**Crystals that contain silicon and their calculated minimum direct gap and effective electron mass**

The table below gives the minimum direct gap and effective electron mass of 10 crystals that contain silicon, as calculated with PBEsol+D3 in SIESTA 5.4.2. The crystal structures had previously been relaxed with PBEsol, and these calculations were made on the relaxed structures.

| crystal | minimum direct gap (eV) | electron mass (mₑ) |
|---|---|---|
| SiO2 (Ima2) | 7.03 | 3.76 |
| Si2CO6 (C222) | 6.08 | 0.62 |
| Si6SnC7 (R3m) | 2.10 | 0.40 |
| SiGe5N8 (R-3m) | 2.07 | 0.40 |
| Si3N4 (Fd-3m) | 3.25 | 0.37 |
| MgZnSiO4 (I2_12_12_1) | 3.55 | 0.37 |
| ZnSiO3 (Imm2) | 2.65 | 0.34 |
| Si2GeSnO8 (Cmm2) | 2.19 | 0.31 |
| SiGe2SnO8 (Immm) | 1.71 | 0.25 |
| SiGeSn2O8 (I-4) | 1.43 | 0.20 |

At the upper end of the range in effective electron mass stands SiO2, with 3.76 mₑ. At the lower end stands SiGeSn2O8, with 0.20 mₑ. As a rule, the minimum direct gap and the effective electron mass rise together in this table, although individual crystals may depart from this. The tendency does not hold for ZnSiO3 and SiGe5N8. With a minimum direct gap of 2.65 eV, ZnSiO3 lies above SiGe5N8 at 2.07 eV, yet the effective electron mass of ZnSiO3 is smaller, with 0.34 mₑ against 0.40 mₑ. A further exception is found in Si3N4 and Si6SnC7: Si3N4 has the larger minimum direct gap (3.25 eV against 2.10 eV), yet its effective electron mass (0.37 mₑ) is smaller than that of Si6SnC7 (0.40 mₑ).